**Density and lattice parameter a across crystals of space group P-4m2 that contain oxygen**

The table below collects the density and lattice parameter a for 10 crystals of space group P-4m2 that contain oxygen, computed with PET-MAD-S 1.6+D3(BJ) in UPET.

| crystal | density (g/cm³) | a (Å) |
|---|---|---|
| ZrTi3O8 | 4.2 | 3.840 |
| LaTaO4 | 8.6 | 3.599 |
| Zr3HfO8 | 7.2 | 3.584 |
| ZrHf3O8 | 9.4 | 3.575 |
| Hf3SnO8 | 9.7 | 3.566 |
| YTaO4 | 8.2 | 3.555 |
| LuNbO4 | 8.4 | 3.532 |
| Hf3TiO8 | 9.2 | 3.523 |
| TaAlO4 | 7.7 | 3.378 |
| MgZnO2 | 4.3 | 3.231 |

Here the lattice parameter a doesn't say much about the density, and the two don't line up in any clear way.